# Summary of band gap, energy above the bulk and mean nearest-neighbour distance for sheets that contain tin

The table below lists the band gap, energy above the bulk and mean nearest-neighbour distance of 8 sheets that contain tin. All values were calculated with rev-vdW-DF2 in VASP.

| crystal | form | band gap (eV) | energy above the bulk (J/m²) | mean nearest-neighbour distance (Å) |
|---|---|---|---|---|
| PtSnS4 | 3 layers | 0.858 | 0.3 | 2.4362 |
| CdSnCl4 | 2 layers | 2.907 | 0.2 | 2.6988 |
| MnSnCl6 | 2 layers | 1.131 | 0.2 | 2.4797 |
| GeSnSe3S | single layer | 0.209 | 0.3 | 2.5636 |
| Sn2Se3S | 3 layers | 0.645 | 0.3 | 2.6765 |
| Ge3SnSe3S | single layer | 0.000 | 1.0 | 2.6120 |
| Ge2Sn2TeSe3 | single layer | 0.654 | 0.5 | 2.7064 |
| Sn2SeS3 | 3 layers | 0.807 | 0.3 | 2.6169 |

The band gap ranges from 0.000 eV for Ge3SnSe3S to 2.907 eV for CdSnCl4. In most cases, a larger band gap goes together with a lower energy above the bulk. Compare Ge2Sn2TeSe3 and GeSnSe3S: the band gap is larger for Ge2Sn2TeSe3 (0.654 eV as opposed to 0.209 eV), yet the energy above the bulk of Ge2Sn2TeSe3 is higher, at 0.5 J/m² against 0.3 J/m². Splitting the table by whether the crystals contain selenium gives 5 crystals with a mean band gap of 0.463 eV, and a mean of 1.632 eV for the rest.